Calculated values (PET-OMat-S, UPET) of the Poisson's ratio, Debye temperature and elastic constant C44 are tabulated for 18 crystals that contain magnesium. Values of mean atomic mass follow directly from the chemical formula. Calculations of this kind do not show whether all of these crystals can be made. Some of them exist only on paper.

```
crystal,Poisson's ratio,elastic Debye temperature (K),C44 (GPa),mean atomic mass (u)
MgCdTe2 (P3m1),0.337,169.2,10.89,98.0
MgHg4S5 (I-4m2),0.347,186.1,25.64,98.7
MgZnTe2 (P-4m2),0.314,200.0,21.43,86.2
LiMgSn (half-Heusler),0.372,214.2,11.73,50.0
NaMgSb (P4/nmm),0.273,224.8,12.92,56.4
Mg2Cd3TeS4 (I-4m2),0.351,225.6,19.93,64.2
Mg4ZnHgAs4 (P3m1),0.339,233.6,17.07,66.3
Mg3Zn2CdSe6 (P3m1),0.330,234.6,15.45,65.8
Mg2Zn4Te3S3 (P3m1),0.320,244.4,14.28,65.8
Mg3Zn3TeSe3S2 (P31m),0.324,259.8,16.66,58.1
MgTiIn2N4 (P-6m2),0.348,408.6,75.52,44.7
CaMg2AsP (P3m1),0.208,422.9,40.58,38.9
MgCdNi4O8 (I-4m2),0.329,456.7,74.02,35.7
MgMnF6 (Fm-3m),0.278,515.1,24.23,24.2
Mg2Co3Ni3C2 (P-4m2),0.308,528.1,60.04,42.6
MgWN2 (P6_3/mmc),0.202,674.2,159.27,59.0
Mg2SiGeO6 (R3),0.253,768.2,83.35,24.5
MgSiO3 (R-3),0.240,898.1,93.45,20.1
```

Crystals with a higher elastic constant C44 mostly have a higher Debye temperature as well. An exception is MgHg4S5: its elastic constant C44 is higher than that of Mg2Zn4Te3S3 (25.64 GPa against 14.28 GPa), yet its Debye temperature is lower (186.1 K against 244.4 K). Split by whether they contain oxygen, the crystals give mean elastic constants C44 of 83.61 GPa (3 crystals) and 35.04 GPa (the rest).